### Calculated distance to the site's neighbours and change in volume per atom of point defects in crystals that contain boron

Calculated with PBE in VASP 6.6.1, the distance to the site's neighbours and change in volume per atom of 10 point defects in crystals that contain boron are collected in the table below.

| crystal | crystal structure | defect | mean distance to neighbours (Å) | change in volume (%) |
|---|---|---|---|---|
| GaBSb2 | R3m | 12.5% Ge | 2.3428 | -3.99 |
| Ti3SiB2 | P6_3/mmc | 8.33% N | 2.1408 | -1.16 |
| GaB2P3 | Cmc2_1 | Ge-doped, cell of 24 atoms | 2.3475 | 0.04 |
| CeB6 | Pm-3m | La-doped, cell of 28 atoms | 3.0336 | 0.73 |
| WB | I4_1/amd | 6.25% P | 2.1230 | 2.10 |
| AlGaB2N4 | P3m1 | Cd-doped, cell of 32 atoms | 2.0823 | 2.16 |
| ScBO3 | R-3c | 16.7% N | 1.4439 | 2.36 |
| B2PN | P-4m2 | 6.25% Si | 1.9807 | 3.23 |
| Na3BN2 | P2_1/c | Si-doped, cell of 24 atoms | 1.6503 | 5.95 |
| AlB3N4 | Cm | 6.25% Si | 1.9151 | 6.02 |

At 3.0336 Å, the distance to the site's neighbours of La-doped CeB6 is the largest in the set. That of ScBO3 with 16.7% N, 1.4439 Å, is the smallest. In general, a larger change in volume per atom goes with a smaller distance to the site's neighbours in this table. With a change in volume per atom of 0.73 %, La-doped CeB6 exceeds GaBSb2 with 12.5% Ge (-3.99 %) in this respect, yet the distance to the site's neighbours of La-doped CeB6, 3.0336 Å, is larger than that of GaBSb2 with 12.5% Ge, 2.3428 Å.